Table of maximum atomic spin moment, defect formation energy and density of states near the Fermi level for point defects in crystals that contain thorium

The table lists the maximum atomic spin moment, defect formation energy and density of states near the Fermi level of 6 point defects in crystals that contain thorium. All values were calculated with PBEsol in the unnamed code.

| crystal | crystal structure | defect | max. spin moment of an atom (μB) | defect formation energy (eV) | DOS within 0.4 eV of the Fermi level (states/eV per atom) |
|---|---|---|---|---|---|
| ThFe2SiC | Cmcm | Th vacancy, cell of 29 atoms | 0.5 | 5.4 | 0.9 |
| Th2Ni17 | P6_3/mmc | Ni-on-Th antisite (18-fold site), cell of 38 atoms | 0.6 | 5.5 | 1.5 |
| ThCr4Al8 | I4/mmm | Al vacancy (12-fold site), cell of 25 atoms | 1.0 | 2.9 | 0.8 |
| ThFe2Si2 | I4/mmm | Si vacancy, cell of 24 atoms | 1.1 | 4.4 | 0.8 |
| Th2Co17 | R-3m | Th vacancy, cell of 37 atoms | 1.8 | 4.5 | 1.2 |
| ThCr2Si2 | I4/mmm | Cr interstitial, cell of 26 atoms | 1.8 | 3.1 | 0.8 |

The defect formation energy ranges from 2.9 eV for the Al vacancy in ThCr4Al8 to 5.5 eV for the Ni-on-Th antisite in Th2Ni17. In most pairs of crystals, the one with the higher density of states near the Fermi level also has the higher defect formation energy. The Th vacancy in Th2Co17 is an exception. Its density of states near the Fermi level is higher than that of the Th vacancy in ThFe2SiC, 1.2 states/eV per atom against 0.9 states/eV per atom. Yet its defect formation energy is lower, 4.5 eV against 5.4 eV.

The defects considered are neutral. Energies use the pure elements as the source and sink of atoms.